Values of formation energy, density of states near the Fermi level and density for crystals that contain tantalum

Below are 11 crystals that contain tantalum with their formation energy, density of states near the Fermi level and density. All values were calculated with PW91 using GPAW.

| crystal | formation energy (eV/atom) | DOS within 0.2 eV of the Fermi level (states/eV per atom) | density (g/cm³) |
|---|---|---|---|
| TaAl3 (I4/mmm) | -0.3214 | 0.2 | 6.80 |
| TaCdSe2 (P-6m2) | -0.5966 | 0.6 | 7.84 |
| TaPbSe2 (P-6m2) | -0.6765 | 0.4 | 9.12 |
| TiTaCo6 (P-6m2) | -0.2374 | 1.2 | 10.24 |
| TaVC2 (P4/mmm) | -0.5324 | 0.5 | 10.32 |
| TaNbC2 (P4/mmm) | -0.6620 | 0.3 | 11.02 |
| TaMoC2 (P4/mmm) | -0.2835 | 0.5 | 11.54 |
| TaGa (P4/mmm) | -0.0890 | 0.4 | 12.42 |
| HfTaCN (P3m1) | -1.0848 | 0.2 | 13.88 |
| TaN (WC type) | -1.1695 | 0.0 | 14.82 |
| TaNbW2 (F-43m) | -0.0710 | 0.7 | 15.72 |

Crystals with a higher formation energy tend to have a higher density of states near the Fermi level as well. Compare TaGa with TaCdSe2. Although the formation energy of TaGa is higher (-0.0890 eV/atom against -0.5966 eV/atom), its density of states near the Fermi level is lower, at 0.4 states/eV per atom against 0.6 states/eV per atom. TaAl3 and TaPbSe2 also go against the trend. TaAl3 has the higher formation energy (-0.3214 eV/atom against -0.6765 eV/atom), yet its density of states near the Fermi level is lower (0.2 states/eV per atom against 0.4 states/eV per atom). The highest density of states near the Fermi level in the table belongs to TiTaCo6, at 1.2 states/eV per atom, and the lowest density of states near the Fermi level belongs to TaN, at 0.0 states/eV per atom.